With VASP 6.6.1, the Young's modulus and elastic constant C12 were computed at the r2SCAN level for 8 crystals that contain gallium, which are collected in the following table. The mean atomic mass listed in the table follows from the formula of each crystal rather than from the computed results.

| crystal | mean atomic mass (u) | Young's modulus (GPa) | C12 (GPa) |
|---|---|---|---|
| GaIn2Sb2P (I-4m2) | 96 | 75.13 | 22.02 |
| GaAlSb2 (P3m1) | 85 | 82.12 | 35.41 |
| MgGa3 (Cu3Au type) | 58 | 38.80 | 46.18 |
| Ga2InP3 (P3m1) | 58 | 119.92 | 46.31 |
| GaAgSe2 (I-42d) | 84 | 47.93 | 50.05 |
| Ga2SiS (I-42d) | 50 | 100.97 | 53.62 |
| GaInAg2S4 (I-42m) | 66 | 50.19 | 59.24 |
| AlGaO3 (cubic perovskite) | 29 | 199.05 | 140.21 |

The elastic constant C12 and the mean atomic mass largely run in opposite directions: the higher the mean atomic mass, the lower the elastic constant C12 in most cases. Against this tendency, the elastic constant C12 of GaAgSe2 (50.05 GPa) is higher than that of MgGa3 (46.18 GPa), even though the mean atomic mass of GaAgSe2 (84 u) is higher than that of MgGa3 (58 u). At the upper end of the range of elastic constant C12 lies AlGaO3 with 140.21 GPa. At the lower end lies GaIn2Sb2P with 22.02 GPa.